For 16 crystals of space group Pmma, the formation energy and minimum optical phonon frequency were calculated with MACE-MPA-0 using MACE 0.3.16. The results are given in the table.

```
crystal,formation energy (eV/atom),min. optical phonon at Γ (cm⁻¹)
Fe3Co2Rh,-0.037,123
CuRh,0.102,98
TiCu,-0.073,86
TiIr,-0.831,78
NbVN2,-0.971,72
MgZnSnO4,-2.031,59
Mn2Fe2N,-0.135,58
TiNbRu2,-0.476,39
RbCaIBr2,-1.962,-30
AgMo,0.473,-51
Co3PdSiGe,-0.245,-67
TiSiO4,-3.033,-104
ZnGeSnO4,-1.449,-201
LaHfNO2,-2.850,-222
YHfNO2,-2.648,-278
YZrNO2,-2.495,-281
```

- Fe3Co2Rh has the highest minimum optical phonon frequency of all entries, 123 cm⁻¹, while YZrNO2 has the lowest minimum optical phonon frequency, −281 cm⁻¹.
- Crystals with a higher minimum optical phonon frequency tend to have a higher formation energy, although not without exception.
- Although the minimum optical phonon frequency of TiIr (78 cm⁻¹) is higher than that of AgMo (−51 cm⁻¹), the formation energy of TiIr (−0.831 eV/atom) is lower than that of AgMo (0.473 eV/atom).
- Likewise, the minimum optical phonon frequency of MgZnSnO4 (59 cm⁻¹) is higher than that of Co3PdSiGe (−67 cm⁻¹), while the formation energy of MgZnSnO4 (−2.031 eV/atom) is lower than that of Co3PdSiGe (−0.245 eV/atom).
- With minimum optical phonon frequency values of 59 cm⁻¹ and 58 cm⁻¹, MgZnSnO4 and Mn2Fe2N are nearly identical in this respect, yet their formation energy values, −2.031 eV/atom and −0.135 eV/atom, differ clearly.
- A mean minimum optical phonon frequency of −171 cm⁻¹ is found for the 6 crystals that contain oxygen, and one of 41 cm⁻¹ for the rest.

The negative entries in the phonon frequency table correspond to imaginary frequencies. Each such entry indicates that the structure is not stable in this form.